Calculated distance to the site's neighbours, substitution energy and change in volume per atom for indium-doped crystals that contain selenium

The table lists the distance to the site's neighbours, substitution energy and change in volume per atom of 14 indium-doped crystals that contain selenium, calculated with r2SCAN in the unnamed code.

| crystal | crystal structure | defect | mean distance to neighbours (Å) | substitution energy (eV) | change in volume (%) |
|---|---|---|---|---|---|
| Cd2Hg2Te3Se | R3m | In-doped, cell of 32 atoms | 2.8395 | −0.31 | 0.8 |
| Cu2HgSnSe4 | I-42m | In-doped, cell of 40 atoms | 2.6056 | −0.53 | −0.2 |
| Zn3Cd2Se4S | R3m | In-doped, cell of 40 atoms | 2.6096 | 1.23 | 1.0 |
| GeSe2 | I-42d | In-doped, cell of 48 atoms | 2.5888 | 0.26 | −0.1 |
| Zn3Ga2Se6 | R3 | In-doped, cell of 33 atoms | 2.7075 | 1.58 | 2.6 |
| HgPt2Se3 | P-3m1 | In-doped, cell of 36 atoms | 2.6812 | 0.37 | 1.9 |
| Zn2CdHgSe2S2 | Pm | In-doped, cell of 32 atoms | 2.5916 | −0.15 | 0.9 |
| MgCd2Se3 | Cmc2_1 | In-doped, cell of 24 atoms | 2.7184 | 2.49 | 2.4 |
| Zn7TeSe2S4 | R3m | In-doped, cell of 42 atoms | 2.7045 | 1.88 | 2.1 |
| Bi2SeO2 | I4/mmm | In-doped, cell of 25 atoms | 2.2695 | −0.37 | −1.2 |
| ZnCu2SiSe4 | Pmn2_1 | In-doped, cell of 32 atoms | 2.7535 | 1.37 | 2.6 |
| Hg4TeSe3 | P3m1 | In-doped, cell of 32 atoms | 2.7599 | −0.55 | 0.8 |
| IrSnSe | P2_1/c | In-doped, cell of 36 atoms | 2.7373 | 0.66 | 0.1 |
| CaHgGeSe3 | P-6 | In-doped, cell of 36 atoms | 2.4987 | −0.64 | −0.9 |

- A mean change in volume per atom of 1.8 % was found for the 5 crystals that contain zinc, and one of 0.4 % for the rest.
- A higher substitution energy was, as a rule, accompanied by a larger change in volume per atom.
- Against this tendency, the substitution energy of In-doped IrSnSe (0.66 eV) exceeded that of In-doped Zn2CdHgSe2S2 (−0.15 eV), while the change in volume per atom of In-doped IrSnSe, at 0.1 %, was smaller than that of In-doped Zn2CdHgSe2S2, at 0.9 %.
- In-doped GeSe2 and In-doped Hg4TeSe3 also departed from the trend. Although the substitution energy of In-doped GeSe2 (0.26 eV) was higher than that of In-doped Hg4TeSe3 (−0.55 eV), the change in volume per atom of In-doped GeSe2 was smaller, at −0.1 % compared with 0.8 %.

Neutral defects were assumed throughout. Atoms added or removed were exchanged with the pure elements when computing defect energies.